Here you will find calculated values of the volume per atom and density for 17 crystals of space group P4/mmm. The calculations were done with LDA in GPAW 26.7.0. The column with the mean atomic mass is derived from the formula of each crystal rather than calculated.

```
crystal,volume per atom (Å³),mean atomic mass (u),density (g/cm³)
IrRu,13.385,146.64,18.193
TaNbCo6,11.257,78.43,11.570
LaPdPb2,24.352,164.93,11.246
Al2NiPt,12.850,76.93,9.942
CuPbO2,12.968,75.69,9.692
Mg2AuRh,15.256,87.12,9.483
HfTiB2,12.344,61.99,8.340
InHgS,25.860,115.82,7.437
NaBi,26.618,115.98,7.236
TiCu,13.148,55.71,7.036
ZrVC2,10.569,41.55,6.528
TiAl5Ir,15.684,53.57,5.672
Y2PS,20.607,60.21,4.852
TiAl5Rh,15.510,40.81,4.369
ScAlN2,9.652,24.99,4.299
Mg2GePBr3,22.212,55.99,4.186
TiAl5Co,14.608,34.53,3.925
```

The density ranges from 3.925 g/cm³ for TiAl5Co to 18.193 g/cm³ for IrRu. Crystals with a higher density mostly have a higher mean atomic mass as well, though not in every case. Al2NiPt and NaBi go against this tendency. The density of Al2NiPt (9.942 g/cm³) is higher than that of NaBi (7.236 g/cm³), yet its mean atomic mass (76.93 u) is lower than the mean atomic mass of NaBi (115.98 u). The greater room taken up by the atoms of NaBi accounts for its lower density. At 26.618 Å³ per atom against 12.850 Å³ for Al2NiPt, this outweighs the effect of the heavier atoms in NaBi. Consider TiAl5Co 3.925 g/cm³, TiAl5Rh 4.369 g/cm³, TiAl5Ir 5.672 g/cm³. Here a single element moves down its group, and the density goes up with every step.